Calculations were carried out with the unnamed code at the HSE06 level for 14 films that contain arsenic. The minimum direct gap and ionisation energy obtained are listed below. Prior to these calculations, the structures were relaxed with r2SCAN.

```
crystal             crystal structure    film  minimum direct gap (eV)  ionisation energy (eV)
Ga2AgAsSe2(100)                 I-4m2   8.0 Å                     0.40                   4.767
FeAsSe(010)                    P2_1/c   5.8 Å                     1.28                   4.975
In2AgAsSe2(100)                 I-4m2   8.5 Å                     0.51                   5.012
GaInAs2(11-20)                    R3m  10.4 Å                     1.47                   5.267
BiAsSe(110)                      Pnma   3.5 Å                     0.87                   5.377
In2CuAsSe2(100)                 I-4m2   4.2 Å                     1.42                   5.393
Al2CuAsSe2(100)                 I-4m2   3.9 Å                     1.82                   5.394
Ga2In3As3P2(11-20)                R3m   6.2 Å                     1.29                   5.465
AlGa4As5(11-20)                   R3m   8.0 Å                     2.12                   5.467
In6SbAs2P3(10-10)                P31m   6.5 Å                     1.91                   5.542
CuGeAsSe(11-20)                   R3m   3.9 Å                     1.72                   5.709
Al3InBAs5(11-20)                  R3m   3.9 Å                     2.29                   5.741
CuSiAsS(11-20)                    R3m   7.5 Å                     1.53                   5.789
CuPbAsO4(001)                     P-1  15.0 Å                     2.85                   7.212
```

Crystals with a higher ionisation energy tend to have a larger minimum direct gap as well. Not every pair fits. For CuSiAsS(11-20) the ionisation energy is 5.789 eV and the minimum direct gap is 1.53 eV. For AlGa4As5(11-20) they are 5.467 eV and 2.12 eV. The minimum direct gap of CuSiAsS(11-20) is smaller, although its ionisation energy is higher. When the crystals are divided according to whether they contain copper, mean ionisation energies of 5.899 eV (for the 5 that do) and 5.290 eV (for the others) are found. Of all entries, CuPbAsO4(001) has the highest ionisation energy and Ga2AgAsSe2(100) the lowest, with 7.212 eV and 4.767 eV respectively. For BiAsSe(110) and AlGa4As5(11-20), the ionisation energy is nearly identical (5.377 eV and 5.467 eV), but the minimum direct gap differs markedly (0.87 eV and 2.12 eV).